## Crystals that contain magnesium: Poisson's ratio and elastic constant C33

This log entry collects the Poisson's ratio and elastic constant C33 of 10 crystals that contain magnesium, calculated at the SevenNet-l3i5 level in SevenNet. Unlike the other columns, the mean atomic mass was not obtained from the calculations. It follows from the formula.

| crystal | mean atomic mass (u) | Poisson's ratio | C33 (GPa) |
|---|---|---|---|
| Mg4Te2SeS (P4/mmm) | 57.93 | 0.27 | 63.7 |
| MgIn2GeO6 (R3) | 42.26 | 0.28 | 206.6 |
| Mg2MnZnO4 (P4mm) | 29.12 | 0.29 | 194.1 |
| MgZnF4 (P-42_1m) | 27.61 | 0.31 | 178.3 |
| Mg4TeSeS2 (P3m1) | 45.99 | 0.33 | 69.4 |
| Mg2GeSnS6 (R3) | 43.23 | 0.34 | 101.3 |
| CaMg2Bi2 (P-3m1) | 101.33 | 0.34 | 55.7 |
| MgMn2Te3 (P-3m1) | 86.16 | 0.34 | 44.3 |
| MgZnSe2 (P6_3mc) | 61.91 | 0.34 | 86.4 |
| MgGaInS4 (R3m) | 48.16 | 0.38 | 97.2 |

Set side by side, mean atomic mass and elastic constant C33 mostly run against each other, a higher mean atomic mass going with a lower elastic constant C33. An exception is MgIn2GeO6 against MgZnF4. Its mean atomic mass is higher (42.26 u against 27.61 u), yet its elastic constant C33 is higher (206.6 GPa against 178.3 GPa).